**Films that contain selenium: computed ionisation energy, band gap and surface energy**

Below you find the ionisation energy, band gap and surface energy for 9 films that contain selenium. The numbers are calculated values. We used PBE in GPAW.

```
crystal         crystal structure    film  ionisation energy (eV)  band gap (eV)  surface energy (J/m²)
SnSe2(001)                  Fd-3m   8.3 Å                     5.6            0.4                    0.2
Cs2Se3(100)                Cmc2_1  12.2 Å                     4.4            0.9                    0.2
CdSe(11-20)             NiAs type   6.1 Å                     5.8            1.0                    0.2
Pb5Se4S(010)                 Immm   6.2 Å                     4.4            1.2                    0.1
NaBiSe2(001)                Fd-3m  12.1 Å                     4.9            1.5                    0.2
ZnCdSe2(11-20)                R3m   6.3 Å                     5.7            1.6                    0.3
LiInSe2(010)               Pna2_1  17.1 Å                     6.0            1.7                    0.3
ZnSe(110)             zinc blende   4.1 Å                     5.8            2.4                    0.2
Zn4SeS3(010)                   Cm   3.9 Å                     6.1            2.7                    0.3
```

Compare the band gap with the ionisation energy. On the whole, a larger band gap comes with a higher ionisation energy. Compare Pb5Se4S(010) with SnSe2(001). The band gap is 1.2 eV for Pb5Se4S(010) and 0.4 eV for SnSe2(001). By the tendency, you would expect the opposite of what we find: the ionisation energy of Pb5Se4S(010) is lower, 4.4 eV against 5.6 eV. The 3 crystals that contain zinc have a mean band gap of 2.2 eV. For the others the mean is 1.1 eV. The band gap spans a range from 0.4 eV for SnSe2(001) to 2.7 eV for Zn4SeS3(010).